Calculated values of minimum direct gap, electron affinity and surface energy for 16 films with (0001) faces that contain oxygen follow. Method: PBEsol, program: Quantum ESPRESSO.

```
crystal         crystal structure    film  minimum direct gap (eV)  electron affinity (eV)  surface energy (J/m²)
SiO2(0001)                 P3_121   5.4 Å                     3.64                    4.74                  2.370
Al2O3(0001)                P3_121  11.0 Å                     3.65                    3.51                  1.476
Ga3NO3(0001)               P6_3/m   4.7 Å                     0.81                    4.65                  1.230
In2O3(0001)                  R-3c  14.6 Å                     1.21                    5.21                  1.190
GaInO3(0001)                  R-3   9.4 Å                     1.91                    4.51                  1.166
Ga2O3(0001)                  R-3c  11.2 Å                     2.86                    4.08                  1.109
MgGeO3(0001)                  R-3  18.3 Å                     3.95                    2.01                  1.018
La2O3(0001)                 P-3m1   6.0 Å                     4.03                    1.72                  0.774
TiZnO3(0001)                  R-3   9.2 Å                     3.26                    3.32                  0.622
SnO2(0001)                 P3_221  10.4 Å                     1.77                    5.59                  0.615
Sc2O3(0001)                 P-3m1   5.6 Å                     3.97                    3.16                  0.609
ZnSnO3(0001)                  R-3   4.7 Å                     2.53                    4.25                  0.442
Ti3Zn2O8(0001)               R-3m   4.7 Å                     2.60                    3.92                  0.378
Bi2O3(0001)                  R-3c   9.2 Å                     1.99                    2.01                  0.368
LiNbO3(0001)                  R-3   9.4 Å                     4.05                    2.73                  0.282
InCu3O2(0001)                R-3m  13.1 Å                     0.23                    4.07                  0.098
```

The electron affinity is largest for SnO2(0001) at 5.59 eV and smallest for La2O3(0001) at 1.72 eV. Where the minimum direct gap is larger, the electron affinity is usually smaller. The trend breaks for SiO2(0001) and Bi2O3(0001). Although the minimum direct gap of SiO2(0001) is larger, at 3.64 eV against 1.99 eV, its electron affinity of 4.74 eV is larger than the 2.01 eV of Bi2O3(0001).